We calculated the mean nearest-neighbour distance and Fermi velocity of 7 crystals that contain magnesium with PBE+D3, using CP2K 2026.2. The table collects the results. Mean atomic mass comes straight from the formula, not from the calculations. Not all of these crystals are necessarily makeable, and the calculations do not show which are. Some exist only on paper.

| crystal | structure | mean atomic mass (u) | mean nearest-neighbour distance (Å) | mean Fermi velocity (×10⁵ m/s) |
|---|---|---|---|---|
| MgCuPCl | P4/mmm | 39 | 2.469 | 3.923 |
| MgCuPBr | P4/mmm | 50 | 2.605 | 4.368 |
| MgCuPI | P4/mmm | 61 | 2.741 | 4.561 |
| SrMg | CsCl type | 56 | 3.622 | 5.527 |
| Li3Mg | Fm-3m | 11 | 2.953 | 7.896 |
| MgAuSn | half-Heusler | 113 | 2.809 | 10.393 |
| MgAg | CsCl type | 66 | 2.897 | 13.547 |

The Fermi velocity ranges from 3.923 ×10⁵ m/s for MgCuPCl up to 13.547 ×10⁵ m/s for MgAg. Crystals with a larger mean nearest-neighbour distance mostly have a higher Fermi velocity too. Compare SrMg and MgAuSn. The mean nearest-neighbour distance of SrMg is larger, 3.622 Å against 2.809 Å, but its Fermi velocity is lower: 5.527 ×10⁵ m/s against 10.393 ×10⁵ m/s. Of the crystals here, 3 contain phosphorus. The Fermi velocity averages 4.284 ×10⁵ m/s among them and 9.341 ×10⁵ m/s among the rest. In MgCuPCl 3.923 ×10⁵ m/s, MgCuPBr 4.368 ×10⁵ m/s, MgCuPI 4.561 ×10⁵ m/s, one element moves down its group and the Fermi velocity increases step by step.